Calculated heat capacity at 300 K, elastic constant C44 and formation energy of crystals that contain magnesium

Calculated with PET-OMAD-S in UPET, the heat capacity at 300 K, elastic constant C44 and formation energy of 9 crystals that contain magnesium are collected in the table below.

```
crystal               isobaric heat capacity at 300 K (J/(K·mol of atoms))  C44 (GPa)  formation energy (eV/atom)
MgSc3B8 (P6/mmm)                                                      16.4      142.6                      −0.697
MgGeN2 (I-42d)                                                        17.5      130.1                      −0.686
MgRh (CsCl type)                                                      23.2       79.6                      −0.390
MgS (rock salt)                                                       23.3       53.6                      −1.498
MgSnAs2 (I-42d)                                                       23.4       28.6                      −0.269
MgZn2Se3 (I-4m2)                                                      23.5       28.3                      −0.842
MgCd2Te3 (P3m1)                                                       24.1       10.0                      −0.527
Mg2Sn (antifluorite)                                                  24.2       25.1                      −0.217
KMgSb (P4/nmm)                                                        24.7       11.3                      −0.602
```

In general, a higher heat capacity at 300 K goes with a lower elastic constant C44 in this table. With a heat capacity at 300 K of 24.2 J/(K·mol of atoms), Mg2Sn exceeds MgCd2Te3 (24.1 J/(K·mol of atoms)) in this respect, yet the elastic constant C44 of Mg2Sn, 25.1 GPa, is higher than that of MgCd2Te3, 10.0 GPa.